**Computed volume per atom and density for crystals that contain niobium**

We calculated the volume per atom and density of 8 crystals that contain niobium with PBE, running the calculations in VASP. The table gathers the results. Note the difference in origin: the mean atomic mass follows from the formula, not from the calculations.

| crystal | structure | volume per atom (Å³) | density (g/cm³) | mean atomic mass (u) |
|---|---|---|---|---|
| K2Nb2O | P6/mmm | 32.0 | 2.9 | 56.00 |
| YNb | zinc blende | 31.9 | 4.7 | 90.91 |
| NbIn2S3 | P-4m2 | 21.3 | 5.4 | 69.79 |
| Nb3C | P6_3/mmc | 14.7 | 8.2 | 72.68 |
| ZrNb2N4 | P3m1 | 13.4 | 5.9 | 47.58 |
| KNbO2 | P-3m1 | 13.2 | 5.2 | 41.00 |
| Ti2NbC3 | P-6m2 | 12.5 | 5.0 | 37.45 |
| Nb2SiO3 | P-4m2 | 12.5 | 5.8 | 43.65 |

There is a tendency here, though not a strict law. A higher mean atomic mass generally goes with a larger volume per atom. Not every pair follows this rule. Nb3C has a higher mean atomic mass than K2Nb2O (72.68 u against 56.00 u), yet its volume per atom is smaller: 14.7 Å³ against 32.0 Å³.